### Density of states near the Fermi level and net spin moment per atom of films with (100) faces, calculated

Scope: 8 films with (100) faces. Quantities: density of states near the Fermi level and net spin moment per atom. All were calculated with r2SCAN in VASP. The crystal structures were relaxed beforehand with PBEsol.

| crystal | crystal structure | film | DOS within 0.2 eV of the Fermi level (states/eV per atom) | net moment per atom (μB) |
|---|---|---|---|---|
| FeNi3(100) | Pmmn | 4.0 Å | 0.950 | 1.311 |
| VPt3(100) | I4/mmm | 7.7 Å | 0.910 | 0.292 |
| VPd3(100) | I4/mmm | 5.7 Å | 0.844 | 0.514 |
| CoPd(100) | Pmmn | 9.2 Å | 0.811 | 1.169 |
| FeCoNi(100) | I4mm | 6.1 Å | 0.774 | 1.837 |
| CoCu2(100) | I4/mmm | 4.9 Å | 0.683 | 0.621 |
| FeCo(100) | Cmmm | 8.3 Å | 0.613 | 2.367 |
| CaCo2P2(100) | I4/mmm | 5.7 Å | 0.462 | 0.000 |

- FeCo(100) has the largest net spin moment per atom in the table, at 2.367 μB. CaCo2P2(100) has the smallest, at 0.000 μB.
- There is no clear trend between the density of states near the Fermi level and the net spin moment per atom here.
- For crystals that contain iron (3 of them), the average net spin moment per atom is 1.838 μB. For the others it is 0.519 μB.